Bulk modulus, elastic constant C11 and minimum optical phonon frequency for a set of crystals of space group I4_1md

We calculated the bulk modulus, elastic constant C11 and minimum optical phonon frequency of 14 crystals of space group I4_1md with PET-OMAD-S, using UPET. The results are collected in the table.

```
crystal  bulk modulus (GPa)  C11 (GPa)  min. optical phonon at Γ (cm⁻¹)
BaPdTe                 54.9      82.90                            48.45
SrPdTe                 60.0      87.71                            48.19
CaPdTe                 65.3      86.53                            36.83
LaAlGe                 73.3     106.25                            57.69
TiAlGa                101.2     175.09                            92.13
NbAs                  155.2     241.46                           139.12
NbP                   176.8     290.22                           169.91
TaAs                  178.8     286.42                           121.13
MoAs                  189.4     272.74                           119.37
TaP                   202.0     337.79                           134.73
WAs                   212.1     304.21                           100.62
MoP                   220.3     331.55                           143.41
NbN                   294.1     582.43                           187.33
TaN                   310.2     607.23                           136.30
```

In most cases, the crystals with a higher elastic constant C11 are also those with a higher minimum optical phonon frequency. The tendency does not hold for WAs and NbAs. With 304.21 GPa against 241.46 GPa, WAs has the higher elastic constant C11, but with 100.62 cm⁻¹ against 139.12 cm⁻¹, its minimum optical phonon frequency is lower. Likewise, TaP does not follow the tendency when set beside NbP. Although TaP has a higher elastic constant C11 than NbP (337.79 GPa and 290.22 GPa), its minimum optical phonon frequency is lower, at 134.73 cm⁻¹ against 169.91 cm⁻¹ for NbP.